Listed are 10 crystals of space group I4/mmm together with their maximum zone-centre phonon frequency without LO shift and minimum optical phonon frequency. The values were calculated in SevenNet 0.13.0 with SevenNet-0.

```
crystal,"max. phonon at Γ, no LO shift (cm⁻¹)",min. optical phonon at Γ (cm⁻¹)
SrMg2Sn2S5,337.48,-77.51
La2CuS4,412.57,-78.81
TaSi2,279.05,185.94
NiAuSn,176.82,38.81
Sc2CuS4,461.23,-145.19
Ba4CaO5,432.00,-138.23
NbPb2O4,431.51,-96.17
Hf2Ru3N5,675.22,-295.51
Y2CuS4,442.84,-103.24
YIr2Si2,413.40,93.71
```

The maximum zone-centre phonon frequency without LO shift ranges from 176.82 cm⁻¹ for NiAuSn to 675.22 cm⁻¹ for Hf2Ru3N5. For most pairs of crystals in the table, the one with the higher maximum zone-centre phonon frequency without LO shift has the lower minimum optical phonon frequency.

The tendency does not hold for YIr2Si2 and SrMg2Sn2S5. With a maximum zone-centre phonon frequency without LO shift of 413.40 cm⁻¹, YIr2Si2 exceeds SrMg2Sn2S5 (337.48 cm⁻¹) in this respect, but its minimum optical phonon frequency of 93.71 cm⁻¹ is higher than that of SrMg2Sn2S5, which is −77.51 cm⁻¹. Going down the group in the series Sc2CuS4 461.23 cm⁻¹, Y2CuS4 442.84 cm⁻¹, La2CuS4 412.57 cm⁻¹, the maximum zone-centre phonon frequency without LO shift falls at each step. Negative entries in this table of phonon frequencies represent imaginary frequencies. Where such a value appears, the structure is not stable in the form considered.